### Films that contain carbon: minimum direct gap and electron affinity

All 11 films that contain carbon in the table were run through GPAW with PBE0@PBE to obtain their minimum direct gap and electron affinity. Structures were relaxed beforehand with r2SCAN.

\begin{tabular}{lrrrr}
\hline
crystal & crystal structure & film & minimum direct gap (eV) & electron affinity (eV) \\
\hline
CaC2(010) & C2/c & 8.2 Å & 4.27 & 2.4 \\
HfSiC2(11-20) & R3m & 9.8 Å & 2.41 & 2.3 \\
ZrSiC2(11-20) & R3m & 9.9 Å & 2.31 & 2.2 \\
Ba2Li2CS(11-20) & P-6m2 & 8.3 Å & 1.01 & 1.9 \\
SiC(110) & zinc blende & 4.6 Å, H-capped & 4.55 & 1.8 \\
SnC(110) & zinc blende & 7.1 Å, H-capped & 3.64 & 1.8 \\
BaMgC2O6(11-20) & R-3m & 5.0 Å & 6.52 & 1.7 \\
CaCN2(11-20) & R-3m & 5.6 Å & 4.48 & 1.0 \\
Li2CN2(100) & I4/mmm & 5.5 Å & 5.14 & 1.0 \\
CsCSN(100) & Pnma & 11.9 Å & 5.89 & 0.8 \\
Rb2CO3(10-11) & P6\_3/mcm & 6.1 Å & 4.50 & 0.4 \\
\hline
\end{tabular}

CaC2(010) has the largest electron affinity of the set, 2.4 eV, while the smallest electron affinity is that of Rb2CO3(10-11), 0.4 eV. Set side by side, minimum direct gap and electron affinity mostly run against each other, a larger minimum direct gap going with a smaller electron affinity. Compared with Rb2CO3(10-11), BaMgC2O6(11-20) has a larger minimum direct gap, 6.52 eV against 4.50 eV, and nevertheless a larger electron affinity, 1.7 eV against 0.4 eV.